# Calculated density, Debye temperature and longitudinal speed of sound for crystals that contain mercury

For 10 crystals that contain mercury we have calculated the density, Debye temperature and longitudinal speed of sound with LDA, using Quantum ESPRESSO 7.5, and the results are collected in the following table.

| crystal | density (g/cm³) | elastic Debye temperature (K) | longitudinal speed of sound (km/s) |
|---|---|---|---|
| AlGaHgS4 (I-4) | 4.7 | 271 | 4.061 |
| Cu2HgSiS4 (I-42m) | 5.5 | 307 | 4.990 |
| Cu2HgSiSe4 (I-42m) | 6.5 | 244 | 4.159 |
| HgS (zinc blende) | 7.8 | 162 | 3.350 |
| HgS (wurtzite) | 7.8 | 164 | 3.353 |
| Hg2SeS (P3m1) | 8.1 | 154 | 3.170 |
| HgTe (wurtzite) | 8.1 | 138 | 2.865 |
| HgSe (zinc blende) | 8.3 | 146 | 3.048 |
| YHg (CsCl type) | 10.1 | 188 | 3.394 |
| HgTe (rock salt) | 10.4 | 166 | 3.060 |

In most cases, a crystal with a higher Debye temperature also has a higher longitudinal speed of sound, though this should be read as a tendency rather than a strict rule. The tendency does not hold for HgTe (rock salt) and HgS (zinc blende). With a higher Debye temperature (166 K against 162 K), HgTe (rock salt) still has a lower longitudinal speed of sound (3.060 km/s against 3.350 km/s). Of the crystals in the table, Cu2HgSiS4 has the highest longitudinal speed of sound, 4.990 km/s, and HgTe (wurtzite) the lowest, 2.865 km/s.